Mean nearest-neighbour distance and ionisation energy across a set of films that contain nitrogen

This table collects calculated values for 10 films that contain nitrogen. The properties shown are mean nearest-neighbour distance and ionisation energy, and every value comes from PBEsol calculations in the unnamed plane-wave code.

```
crystal           crystal structure    film  mean nearest-neighbour distance (Å)  ionisation energy (eV)
ScAlN2(110)                  P4/mmm  15.0 Å                                 2.09                    3.67
Li5NCl2(11-20)                 R-3m   7.2 Å                                 2.08                    3.53
Sc3AlN4(11-20)                 R-3m   7.7 Å                                 2.07                    3.38
Ga2AsN(11-20)                   R3m   7.1 Å                                 2.04                    4.93
Al3GaP2N2(11-20)               P3m1   7.0 Å                                 2.02                    5.35
AlGa4P2N3(11-20)                R3m   5.1 Å                                 2.01                    5.19
AlN(110)                zinc blende  12.4 Å                                 1.86                    5.72
Al2GaInN4(100)                  I-4   6.8 Å                                 1.86                    4.78
ZnAlNO(100)                  Pca2_1  13.7 Å                                 1.84                    5.63
B2PN(11-20)                    P3m1   5.8 Å                                 1.57                    5.30
```

Comparing any two crystals in the table, the one with the larger mean nearest-neighbour distance will usually have the lower ionisation energy. This is a general pattern rather than a rule without exceptions. One exception is given by Al3GaP2N2(11-20) and Al2GaInN4(100), with values of mean nearest-neighbour distance of 2.02 Å and 1.86 Å and values of ionisation energy of 5.35 eV and 4.78 eV. Here the crystal with the larger mean nearest-neighbour distance, Al3GaP2N2(11-20), has the higher ionisation energy.